This section collects the density of states near the Fermi level, work function and mean nearest-neighbour distance of 15 films with (11-20) faces. Every value was obtained from LDA calculations carried out in GPAW 26.7.0.

| crystal | crystal structure | film | DOS within 0.2 eV of the Fermi level (states/eV per atom) | work function (eV) | mean nearest-neighbour distance (Å) |
|---|---|---|---|---|---|
| TlPb(11-20) | R-3m | 5.1 Å | 0.54 | 4.18 | 3.279 |
| LuAuGe(11-20) | P6_3mc | 4.3 Å | 0.44 | 4.50 | 2.712 |
| VBC(11-20) | P-6m2 | 6.9 Å | 0.62 | 5.22 | 1.791 |
| MoP(11-20) | WC type | 4.8 Å | 0.43 | 4.99 | 2.380 |
| V2CO(11-20) | R-3m | 5.8 Å | 0.71 | 4.18 | 1.940 |
| Tl3CdPb2(11-20) | – | 10 Å, Cd at the surface | 0.59 | 4.16 | 3.160 |
| SrLaGe4(11-20) | P6/mmm | 4.4 Å | 0.42 | 3.93 | 2.744 |
| PtTe2(11-20) | CdI2 type | 10.1 Å | 0.43 | 5.03 | 2.581 |
| ZnPd(11-20) | R-3m | 4.2 Å | 0.41 | 4.75 | 2.540 |
| Tl3SnPb2(11-20) | – | 10 Å, Sn at the surface | 0.44 | 4.16 | 3.220 |
| SiGe2C(11-20) | R3m | 7.1 Å | 0.24 | 4.65 | 2.054 |
| InTl3Pb2(11-20) | – | 10 Å, In at the surface | 0.50 | 4.12 | 3.221 |
| ScCoTeSe(11-20) | P3m1 | 5.5 Å | 0.95 | 4.22 | 2.407 |
| Ge3C(11-20) | P3m1 | 5.3 Å | 0.58 | 5.04 | 2.072 |
| TaN(11-20) | WC type | 5.8 Å | 0.57 | 4.61 | 2.084 |

Sorting the crystals by mean nearest-neighbour distance reveals a general tendency for the work function to be smaller where the mean nearest-neighbour distance is larger. A counterexample is provided by PtTe2(11-20), whose mean nearest-neighbour distance of 2.581 Å is larger than the 1.940 Å of V2CO(11-20), while its work function of 5.03 eV is larger than that of V2CO(11-20), which is 4.18 eV. The two ends of the range in mean nearest-neighbour distance are marked by TlPb(11-20), with 3.279 Å, and by VBC(11-20), with 1.791 Å.